**Calculated densities of states near the Fermi level for crystals that contain oxygen**

We calculated the densities of states near the Fermi level for 8 crystals that contain oxygen, using rev-vdW-DF2 in Quantum ESPRESSO 7.5, and collected the results in the table that follows. The mean atomic mass is just the formula worked out, not something the calculations produce.

```
crystal    structure  DOS within 0.2 eV of the Fermi level (states/eV per atom)  mean atomic mass (u)
TlAuO2          P4mm                                                       0.72                 108.3
InAuO2          P4mm                                                       0.58                  85.9
V2TeI2O         P4mm                                                       0.92                  83.2
GaAuO2          P4mm                                                       0.41                  74.7
RuBiO3          P4mm                                                       0.50                  71.6
ZnCuSn2O4       P4mm                                                       0.26                  53.8
MgCdO2        P4/nmm                                                       0.13                  42.2
GaCuO2        Cmc2_1                                                       0.39                  41.3
```

Of all the crystals here, the density of states near the Fermi level is highest for V2TeI2O (0.92 states/eV per atom) and lowest for MgCdO2 (0.13 states/eV per atom). There is a tendency here: where the mean atomic mass is higher, the density of states near the Fermi level is usually higher too. The tendency does not hold for every pair. TlAuO2 has the higher mean atomic mass (108.3 u against 83.2 u for V2TeI2O), yet its density of states near the Fermi level of 0.72 states/eV per atom is lower than that of V2TeI2O, at 0.92 states/eV per atom. The series GaAuO2 0.41 states/eV per atom, InAuO2 0.58 states/eV per atom, TlAuO2 0.72 states/eV per atom swaps a single element for the next one down its group, and the density of states near the Fermi level goes up each time.